**Crystals that contain selenium: calculated mean nearest-neighbour distance, elastic constant C11 and effective hole mass**

Using r2SCAN in VASP, we computed the mean nearest-neighbour distance, elastic constant C11 and effective hole mass of 8 crystals that contain selenium. The table summarizes what came out.

```
crystal,mean nearest-neighbour distance (Å),C11 (GPa),hole mass (mₑ)
GaCuSe2 (I-42d),2.4149,97,0.211
GaAgSe2 (I-42d),2.4796,78,0.245
ScTlSe2 (R-3m),2.8725,87,0.258
Pb2SeS (P3m1),2.8976,54,0.321
In2CdSe4 (I-4),2.6159,41,0.332
AlCd2CuSe4 (I-4),2.4712,79,0.356
Al2AgAsSe2 (I-4m2),2.4656,111,0.401
Mg2InAgSe4 (I-42m),2.5877,64,0.443
```

Sorting by mean nearest-neighbour distance and by elastic constant C11 gives broadly opposite orders, since crystals with a larger mean nearest-neighbour distance tend to have a lower elastic constant C11. ScTlSe2 and GaAgSe2 go against this tendency. The mean nearest-neighbour distance of ScTlSe2 (2.8725 Å) is larger than that of GaAgSe2 (2.4796 Å), yet its elastic constant C11 (87 GPa) is higher than the elastic constant C11 of GaAgSe2 (78 GPa). Of the crystals listed, Al2AgAsSe2 has the highest elastic constant C11 (111 GPa) and In2CdSe4 has the lowest elastic constant C11 (41 GPa). GaAgSe2 and Al2AgAsSe2 are close in mean nearest-neighbour distance, at 2.4796 Å and 2.4656 Å, while their elastic constant C11 differs noticeably: 78 GPa for GaAgSe2, 111 GPa for Al2AgAsSe2.